The densities of states near the Fermi level of crystals of space group R-3m

The following table holds results for 9 crystals of space group R-3m, namely their densities of states near the Fermi level. These were computed with PBE in SIESTA. The calculations start from structures that were relaxed earlier with PBEsol. The mean atomic mass in the table is not a result of the calculations. It follows directly from the chemical formula.

```
crystal     mean atomic mass (u)  DOS within 0.2 eV of the Fermi level (states/eV per atom)
ZrNb4N5                       53                                                       0.43
ZrTi4N5                       35                                                       0.40
Mg4GaBi                       63                                                       0.16
Hf2FePt3                     166                                                       0.82
Na2Li4InSb                    39                                                       0.32
AlNi                          43                                                       0.40
TiRuSi4                       44                                                       0.37
Li6ZnAg                       27                                                       0.44
Fe6GeAs                       60                                                       0.76
```

At 0.82 states/eV per atom, the density of states near the Fermi level of Hf2FePt3 is the highest in this set, while Mg4GaBi has the lowest density of states near the Fermi level, 0.16 states/eV per atom. For these crystals, the density of states near the Fermi level does not follow the mean atomic mass in any clear way.